### Crystals with the zinc-blende structure: calculated lattice parameters a

The lattice parameters a of 10 crystals with the zinc-blende structure are tabulated below. I obtained them from calculations with r2SCAN, carried out in VASP. Mean atomic masses are taken from the formulas, not from the calculations.

\begin{tabular}{lrr}
\hline
crystal & mean atomic mass (u) & a (Å) \\
\hline
BiTe & 168 & 7.2065 \\
SnSe & 99 & 6.7224 \\
HfN & 96 & 4.8803 \\
SbP & 76 & 6.3029 \\
GaAs & 72 & 5.6673 \\
GaGe & 71 & 5.7141 \\
AlGa & 48 & 5.8558 \\
FeSi & 42 & 5.3258 \\
CuO & 40 & 4.4682 \\
SiC & 20 & 4.3538 \\
\hline
\end{tabular}

I find the largest lattice parameter a for BiTe, 7.2065 Å, and the smallest lattice parameter a for SiC, 4.3538 Å. In general, a higher mean atomic mass goes with a larger lattice parameter a in this set, with some exceptions. Not every crystal fits. Compared with AlGa, HfN has a higher mean atomic mass (96 u versus 48 u) but a smaller lattice parameter a (4.8803 Å versus 5.8558 Å).